# Calculated values for crystals of four elements: minimum direct gaps

For 10 crystals of four elements, the minimum direct gaps were computed with VASP using rSCAN. The values are collected in the table below. Geometries were taken from an earlier relaxation with r2SCAN+rVV10. Unlike the other columns, the mean atomic mass requires no calculation, since it is fixed by the formula.

```
crystal      structure  minimum direct gap (eV)  mean atomic mass (u)
MgTiGe2O5         P3m1                     0.44                    33
MgZrGe2O5         P3m1                     1.48                    38
MgGe2SnO5         P3m1                     0.56                    41
MgHfGe2O5         P3m1                     1.44                    48
HfPt2SnS8         P2/m                     1.38                    79
Ge4Te2SeS           Pm                     0.36                    82
Sn4Te2SeS           Pm                     0.50                   105
HfPt2SnSe8        P2/m                     0.99                   110
W2Mo2Te5Se3       P3m1                     0.77                   120
Pb4Te2SeS           Pm                     0.81                   149
```

The minimum direct gap ranges from 0.36 eV for Ge4Te2SeS to 1.48 eV for MgZrGe2O5. Across these crystals, minimum direct gap and mean atomic mass appear to vary independently of one another. The series MgTiGe2O5 0.44 eV, MgZrGe2O5 1.48 eV, MgHfGe2O5 1.44 eV descends one group of the periodic table, yet the minimum direct gap neither rises nor falls steadily along it.